**Results for crystals that contain gallium: band gaps**

Calculated values of band gaps follow for 10 crystals that contain gallium. Method: PBEsol. Program: ABINIT 10.8.3. Unlike the other columns, mean atomic mass follows from the formula alone.

```
crystal           mean atomic mass (u)  band gap (eV)
ScAl6GaN8 (P1)                    24.3           3.60
Sc2AlGaN4 (P3m1)                  30.3           2.62
MgGa2O4 (Imma)                    32.5           2.62
Sc3GaN4 (P-3m1)                   32.6           1.25
Li4GaAu2P (R3m)                   65.3           0.00
AlGa2InAs4 (Pm)                   72.6           0.16
GaSe (I4/mmm)                     74.3           0.00
Ga4SbAs3 (P-43m)                  78.2           0.00
GaIn (R-3m)                       92.3           0.00
Ga2Te5 (I4/m)                    111.1           0.74
```

Taking the 3 crystals that contain scandium, the band gap averages 2.49 eV, against 0.50 eV for the remainder. On the whole, the mean atomic mass is lower where the band gap is larger. Ga2Te5 goes against this. Its band gap is larger than that of Li4GaAu2P (0.74 eV against 0.00 eV), yet its mean atomic mass is higher (111.1 u against 65.3 u).